For 15 crystals of space group P3_121, band gaps were calculated with PBEsol, using GPAW 26.7.0. The structures used here are PBE relaxations. The mean atomic mass is not a calculated result. It follows from the formula.

| crystal | mean atomic mass (u) | band gap (eV) |
|---|---|---|
| HgS | 116.3 | 0.000 |
| GaBiO4 | 57.1 | 0.992 |
| BeBr2 | 56.3 | 4.792 |
| SnO2 | 50.2 | 1.840 |
| ZnS | 48.7 | 0.000 |
| GeO2 | 34.9 | 3.156 |
| GaAsO4 | 34.8 | 3.046 |
| GaPO4 | 27.4 | 4.372 |
| BeCl2 | 26.6 | 6.221 |
| TiO2 | 26.6 | 3.176 |
| FePO4 | 25.1 | 1.176 |
| AlPO4 | 20.3 | 5.556 |
| SiO2 | 20.0 | 5.615 |
| BeF2 | 15.7 | 8.091 |
| BeH2 | 3.7 | 7.079 |

A lower mean atomic mass is mostly found in crystals whose band gap is larger. Compare BeBr2 and FePO4: the band gap is larger for BeBr2 (4.792 eV, against 1.176 eV), but the mean atomic mass is higher (56.3 u, against 25.1 u). In the series SiO2 5.615 eV, GeO2 3.156 eV, SnO2 1.840 eV, one element moves down its group and the band gap falls at each step.